**Table of band gaps for crystals that contain sulfur**

HSE06 calculations in VASP gave the band gaps listed here for 12 crystals that contain sulfur. These calculations used structures relaxed previously with PBE. The mean atomic mass needed no calculation beyond the formula.

```
crystal        structure  band gap (eV)  mean atomic mass (u)
Pb3Se2S            P-3m1           0.89                135.27
Pb2SeS              Pmmm           0.87                131.36
PtS             P4_2/mmc           1.66                113.57
In8Te6SeS           Cmm2           0.41                112.20
SnPb3S4             Cmmm           0.44                108.57
Yb4SO3             Pm-3m           3.95                 96.53
BaMgTeS              R3m           2.51                 80.32
CeSO        half-Heusler           2.19                 62.73
ZrS            rock salt           0.00                 61.64
LiSbSeS               Pm           0.31                 59.93
Zr2HfTiS8          P-42m           1.55                 55.44
Li2TiCu2S4         I-42m           2.56                 35.23
```

Across these crystals, the band gap showed no clear dependence on the mean atomic mass. Although CeSO and ZrS were close in mean atomic mass (62.73 u, 61.64 u), their band gap was not: 2.19 eV for CeSO, 0.00 eV for ZrS.